For 14 crystals that contain fluorine, density and band gap were calculated with PBE+D3(BJ), using GPAW 26.7.0. The table gives the results. Not all of these crystals need be possible to make, and such calculations do not settle it. Some exist only on paper.

| crystal | structure | density (g/cm³) | band gap (eV) |
|---|---|---|---|
| BeF2 | Ibam | 2.26 | 8.3 |
| NaBF4 | Cmcm | 2.52 | 8.0 |
| KF | rock salt | 2.53 | 6.2 |
| ZrF4 | Ccce | 4.48 | 5.7 |
| AsPN2F4 | Cm | 3.12 | 3.7 |
| YTaBr7F | P1 | 4.45 | 1.6 |
| SbI3F8 | P-1 | 4.05 | 1.5 |
| TiBr2F2 | Cmmm | 3.34 | 0.6 |
| GaCuF4 | Cmmm | 4.52 | 0.0 |
| WPF | P-6m2 | 8.80 | 0.0 |
| TaNF | P3m1 | 8.83 | 0.0 |
| OsI2F2 | Cmmm | 6.69 | 0.0 |
| YAgNF | P3m1 | 5.75 | 0.0 |
| GaInBiF | P6_3mc | 6.15 | 0.0 |

Sorting by band gap brings out an inverse trend. A larger band gap generally means a lower density. Against the trend, ZrF4 has a larger band gap than TiBr2F2, 5.7 eV against 0.6 eV, and a density that is higher, 4.48 g/cm³ against 3.34 g/cm³.